Computed values of maximum gap near the Fermi level and distance to the site's neighbours for point defects in crystals that contain phosphorus

The table below lists the maximum gap near the Fermi level and distance to the site's neighbours of 11 point defects in crystals that contain phosphorus, calculated with PBE in Quantum ESPRESSO.

| crystal | crystal structure | defect | max. gap near the Fermi level (eV) | mean distance to neighbours (Å) |
|---|---|---|---|---|
| P | – | 3.12% Sb, sheet | 0.912 | 2.570 |
| Na2ScPCO7 | P2_1/m | Ge-doped, cell of 48 atoms | 4.528 | 1.767 |
| InBiPBr | – | 25% S, sheet | 0.451 | 2.614 |
| AlGaInP3 | P3m1 | S-doped, cell of 24 atoms | 1.120 | 2.569 |
| AlP | wurtzite | 5.56% S | 1.967 | 2.446 |
| AlB2P3 | P3m1 | Zn-doped, cell of 24 atoms | 0.456 | 2.252 |
| GaIn2P3 | P3m1 | Mg-doped, cell of 24 atoms | 0.523 | 2.512 |
| AlInSbP | R3m | S-doped, cell of 28 atoms | 0.403 | 2.592 |
| BaCd2P2 | P-3m1 | Ge-doped, cell of 30 atoms | 0.420 | 2.739 |
| GaP | zinc blende | As-doped, cell of 32 atoms | 1.450 | 2.458 |
| GaInP2 | P-4m2 | Pb-doped, cell of 32 atoms | 0.457 | 2.693 |

The distance to the site's neighbours ranges from 1.767 Å for Ge-doped Na2ScPCO7 to 2.739 Å for Ge-doped BaCd2P2. A larger maximum gap near the Fermi level generally goes together with a smaller distance to the site's neighbours in this table. The tendency does not hold for S-doped AlGaInP3 and Zn-doped AlB2P3. Although the maximum gap near the Fermi level of S-doped AlGaInP3 is larger (1.120 eV, compared with 0.456 eV), its distance to the site's neighbours of 2.569 Å is larger than the 2.252 Å of Zn-doped AlB2P3.